Calculations with PBEsol, performed in VASP, provide the formation energy and Debye temperature of the 7 crystals that contain magnesium shown below. The mean atomic mass is not a calculated result but follows directly from the chemical formula.

```
crystal,structure,formation energy (eV/atom),mean atomic mass (u),elastic Debye temperature (K)
BaMgGa3,I-4m2,-0.424,74.16,288.38
LaMg,CsCl type,-0.098,81.61,233.72
MgScSe2I,P2/m,-1.129,70.82,191.53
Mg4Se3S,P3m1,-1.264,45.77,256.80
Mg4AuRh3,Im-3m,-0.479,75.37,354.94
LiMgPtSn,F-43m,-0.691,86.26,299.37
MgZn5S6,Pmm2,-0.908,45.30,347.67
```

The formation energy and the Debye temperature of these crystals show no evident connection. Of the crystals listed, Mg4AuRh3 has the highest Debye temperature, at 354.94 K, and MgScSe2I has the lowest, at 191.53 K.